The table below lists the calculated change in volume per atom and distance to the site's neighbours of 21 point defects in crystals that contain hafnium, obtained with LDA in VASP.

```
crystal     crystal structure                      defect  change in volume (%)  mean distance to neighbours (Å)
ZrHf3N4                  Imm2                    16.7% Pb                   5.5                             2.46
Hf4C3N                  Pm-3m  Se-doped, cell of 32 atoms                   3.6                             2.47
ZrHfCN                   P3m1   S-doped, cell of 36 atoms                   2.5                             2.43
HfSi2N4                    Pm                      25% Ga                   2.3                             1.92
Sr2HfRuO6                I4/m                     16.7% F                   2.0                             2.13
HfTi3O8                  P2/m                     12.5% N                   1.6                             2.06
HfGeO4                   Cmmm  Ga-doped, cell of 24 atoms                   1.1                             2.00
ZrHfTi2O8                  Pm                     6.25% N                   1.1                             2.05
Zr3HfO8                  Pmm2   N-doped, cell of 24 atoms                   0.6                             2.42
Hf2Al3Au                 R-3m                      25% Zr                   0.6                             3.10
HfSiO4               I4_1/amd  Zr-doped, cell of 36 atoms                   0.4                             2.18
HfTi2CN2                P-3m1   W-doped, cell of 24 atoms                   0.3                             2.16
ZrHf2Al                  Pmm2  Sc-doped, cell of 32 atoms                   0.2                             3.05
HfTi3AlN3               P-3m1                     16.7% O                  −0.1                             2.21
HfN                 rock salt  Ta-doped, cell of 32 atoms                  −0.5                             2.24
Li2HfO3                  C2/m                    16.7% Nb                  −0.6                             2.03
HfC                 rock salt                    6.25% Nb                  −0.7                             2.25
HfTiO4                P-42_1m   V-doped, cell of 24 atoms                  −0.7                             1.92
Hf2SnC               P6_3/mmc   N-doped, cell of 32 atoms                  −0.7                             2.24
Ba3ZrHf2O9             P4/mmm  Ga-doped, cell of 30 atoms                  −1.7                             2.01
ZrHfS4                  P-3m1  Al-doped, cell of 24 atoms                  −2.5                             2.43
```

Similar distance to the site's neighbours does not guarantee similar change in volume per atom, as ZrHf3N4 with 16.7% Pb (2.46 Å, 5.5 %) and N-doped Zr3HfO8 (2.42 Å, 0.6 %) show. Plotted against each other, distance to the site's neighbours and change in volume per atom would show no clear trend in this table.